# Fermi velocity, lattice parameter a and density of states near the Fermi level of crystals of space group P3m1 that contain carbon

The table below lists Fermi velocity, lattice parameter a and density of states near the Fermi level for 14 crystals of space group P3m1 that contain carbon, calculated with LDA in GPAW.

| crystal | mean Fermi velocity (×10⁵ m/s) | a (Å) | DOS within 0.2 eV of the Fermi level (states/eV per atom) |
|---|---|---|---|
| GePbTeC | 12.528 | 3.257 | 0.231 |
| MoSiC2 | 3.553 | 3.075 | 0.307 |
| WMoSiC | 4.497 | 2.943 | 0.344 |
| GePbSeC | 8.164 | 3.204 | 0.346 |
| WMoGeC | 4.621 | 2.967 | 0.359 |
| SnGeSiC | 7.810 | 3.077 | 0.418 |
| WMoC | 6.701 | 3.011 | 0.452 |
| Ge2PbC | 7.097 | 3.202 | 0.469 |
| TaSiC2 | 3.219 | 3.175 | 0.519 |
| AlWMoC | 3.544 | 2.871 | 0.572 |
| NbMoSiC | 2.765 | 2.955 | 0.699 |
| HfMoC | 2.246 | 3.086 | 0.701 |
| VMoSiC | 2.488 | 2.840 | 0.754 |
| HfTaC | 3.055 | 3.131 | 0.924 |

Of all entries, GePbTeC shows the highest Fermi velocity and HfMoC the lowest: 12.528 ×10⁵ m/s against 2.246 ×10⁵ m/s. Density of states near the Fermi level and Fermi velocity tend to move in opposite directions: where density of states near the Fermi level is higher, Fermi velocity is usually lower. An exception: SnGeSiC has a density of states near the Fermi level of 0.418 states/eV per atom against 0.307 states/eV per atom for MoSiC2, so the higher value, but a Fermi velocity of 7.810 ×10⁵ m/s against 3.553 ×10⁵ m/s, which is higher. The 3 entries that contain lead have an average Fermi velocity of 9.263 ×10⁵ m/s, compared with 4.045 ×10⁵ m/s for all other entries.